We calculate surface energy and mean nearest-neighbour distance for 8 films with (11-20) faces that contain silver with EAM, running LAMMPS, and list the results below.

| crystal | crystal structure | film | surface energy (J/m²) | mean nearest-neighbour distance (Å) |
|---|---|---|---|---|
| Cu3AgPt(11-20) | R3m | 8.2 Å | 1.72 | 2.5377 |
| CoAg(11-20) | R-3m | 4.0 Å | 1.43 | 2.5630 |
| Al2NiAg(11-20) | R3m | 7.1 Å | 1.18 | 2.6164 |
| AlCuAg(11-20) | P3m1 | 7.0 Å | 1.28 | 2.6217 |
| Ag3Pd(11-20) | P-6m2 | 7.0 Å | 1.21 | 2.7402 |
| Ag3Au(11-20) | R-3m | 4.4 Å | 1.12 | 2.7442 |
| AlAg(11-20) | WC type | 8.8 Å | 1.12 | 2.7677 |
| Al3Ag(11-20) | P-6m2 | 13.0 Å | 1.08 | 2.7821 |

Among these crystals, Al3Ag(11-20) shows the largest mean nearest-neighbour distance (2.7821 Å), while Cu3AgPt(11-20) shows the smallest (2.5377 Å). We see a general tendency for a higher surface energy to go with a smaller mean nearest-neighbour distance. Not every pair follows the pattern. For AlCuAg(11-20) and Al2NiAg(11-20), the surface energies are 1.28 J/m² and 1.18 J/m², so AlCuAg(11-20) has the higher surface energy, yet the mean nearest-neighbour distances are 2.6217 Å and 2.6164 Å, and the mean nearest-neighbour distance of AlCuAg(11-20) is the larger one.